Calculations with PBEsol+D3(BJ) in GPAW 26.7.0 gave the band gaps of the 11 crystals that contain iodine shown below. All structures had been relaxed with PBE+D3(BJ) before these calculations. Unlike the other columns, the mean atomic mass requires no calculation, only the formula.

```
crystal    structure  mean atomic mass (u)  band gap (eV)
MgHgI4        P2_1/m                122.08            1.6
Cd2I3Cl         R-3m                106.83            1.8
NaI             Cmmm                 74.95            2.3
InSbI3Cl3         P3                 90.45            1.9
AuI         P4_2/ncm                161.94            1.4
BiSI            Pnma                122.65            1.6
CdHg3I8        P-42m                144.12            1.2
CuIO4          I-42m                 42.41            0.0
ZnB2I8         P-3m1                100.20            0.5
SbAsI6            R3                119.76            1.8
PbI2          P6_3mc                153.67            2.1
```

The band gap and the mean atomic mass show no evident connection here.

Calculations with PBEsol+D3(BJ) typically give band gaps smaller than those measured.